## Table of densities of states near the Fermi level for crystals of two elements

We calculate the densities of states near the Fermi level of 10 crystals of two elements with revPBE, using FLEUR MaX-R8.1, and collect the results in the table below. All structures come from a prior relaxation with PBEsol. We take the mean atomic mass from the formula, not from the calculations.

```
crystal           mean atomic mass (u)  DOS within 0.2 eV of the Fermi level (states/eV per atom)
Fe4N (Pm-3m)                      47.5                                                       1.29
VNi2 (Immm)                       56.1                                                       0.85
Nb3Ir (Pm-3n)                    117.7                                                       0.68
BaSi2 (P6/mmm)                    64.5                                                       0.59
LaZn5 (P6/mmm)                    77.6                                                       0.38
MnAu2 (I4/mmm)                   149.6                                                       0.31
TiRu (CsCl type)                  74.5                                                       0.27
CdAg7 (Cmmm)                     108.4                                                       0.27
NbN (NiAs type)                   53.5                                                       0.20
TaAl3 (I4/mmm)                    65.5                                                       0.15
```

Of all crystals in the table, Fe4N has the highest density of states near the Fermi level (1.29 states/eV per atom) and TaAl3 the lowest (0.15 states/eV per atom). Across the table, mean atomic mass and density of states near the Fermi level vary without a clear pattern between them.